### A survey of mean nearest-neighbour distance and minimum direct gap in crystals that contain aluminium

Calculations with revPBE in SIESTA supplied the mean nearest-neighbour distance and minimum direct gap for the 15 crystals that contain aluminium listed here.

```
crystal    structure  mean nearest-neighbour distance (Å)  minimum direct gap (eV)
ScAlO3           R32                                 1.98                    4.398
AlN         wurtzite                                 1.91                    4.095
YAlO3       P6_3/mmc                                 1.96                    3.808
GaAl3N4         P3m1                                 1.92                    3.208
ScAlN2          R-3m                                 2.14                    2.611
AlGa2InO6         R3                                 1.97                    2.305
NbAlO4         P-4m2                                 1.92                    2.083
Al3As2P         P3m1                                 2.45                    2.050
ScAlAg2O4      P-3m1                                 2.07                    1.994
Al3SbAs2        Imm2                                 2.54                    1.242
Al5Sb3As2      I-4m2                                 2.62                    1.112
AlSb        wurtzite                                 2.72                    1.012
AlBP2          P-4m2                                 2.14                    0.902
Al2SbAs        P-4m2                                 2.58                    0.790
AlGaIn2N4       P3m1                                 2.01                    0.554
```

Broadly speaking, minimum direct gap and mean nearest-neighbour distance move in opposite directions in this table. The trend fails for Al3SbAs2 against AlGaIn2N4: Al3SbAs2 leads in minimum direct gap (1.242 eV against 0.554 eV), but its mean nearest-neighbour distance is larger (2.54 Å against 2.01 Å). Also at odds with the trend are ScAlO3 and NbAlO4. The minimum direct gap of ScAlO3, 4.398 eV, is larger than that of NbAlO4, 2.083 eV, whereas the mean nearest-neighbour distance of ScAlO3, 1.98 Å, is larger than the 1.92 Å found for NbAlO4. Similar minimum direct gaps of 2.083 eV and 2.050 eV conceal a clear difference in mean nearest-neighbour distance between NbAlO4 and Al3As2P: 1.92 Å compared with 2.45 Å. A mean minimum direct gap of 1.039 eV is found for the 4 entries that contain antimony, compared with 2.546 eV for the rest. The spread in minimum direct gap is bounded by AlGaIn2N4, at 0.554 eV, and ScAlO3, at 4.398 eV.

It should be kept in mind that such calculations say nothing about whether every one of these crystals can be synthesised. Some are known only as theoretical structures.